For 11 crystals of space group Fm-3m, we calculated the shear modulus, mean nearest-neighbour distance and elastic constant C44. The calculations used LDA and were carried out in VASP 6.6.1.

| crystal | shear modulus (GPa) | mean nearest-neighbour distance (Å) | C44 (GPa) |
|---|---|---|---|
| Li3Cd | 10 | 2.780 | 23.29 |
| Li3Ag | 9 | 2.699 | 23.55 |
| Cs2NaAlF6 | 24 | 2.108 | 32.11 |
| BaSrTi2O6 | 125 | 2.116 | 126.67 |
| Li3Mg | 7 | 2.906 | 16.40 |
| BaSrHf2O6 | 113 | 2.215 | 92.51 |
| BaSrZr2O6 | 103 | 2.238 | 84.16 |
| AlCu3 | 40 | 2.473 | 121.84 |
| Ti3Al | 20 | 2.729 | 52.23 |
| Li3Zn | 10 | 2.681 | 24.44 |
| Tl2TeCl6 | 10 | 2.723 | 11.27 |

Look down the table, and a pattern appears. A higher elastic constant C44 generally goes with a higher shear modulus. Li3Ag and Tl2TeCl6 go against this tendency. Li3Ag has the higher elastic constant C44, 23.55 GPa against 11.27 GPa. Yet its shear modulus is lower, 9 GPa against 10 GPa. Moving one element down its group yields the series BaSrTi2O6 126.67 GPa, BaSrZr2O6 84.16 GPa, BaSrHf2O6 92.51 GPa. The elastic constant C44 changes direction somewhere along it. The 3 crystals that contain barium have a mean elastic constant C44 of 101.11 GPa. The others average 38.14 GPa. At the top of the elastic constant C44 scale sits BaSrTi2O6, with 126.67 GPa. At the bottom sits Tl2TeCl6, with 11.27 GPa.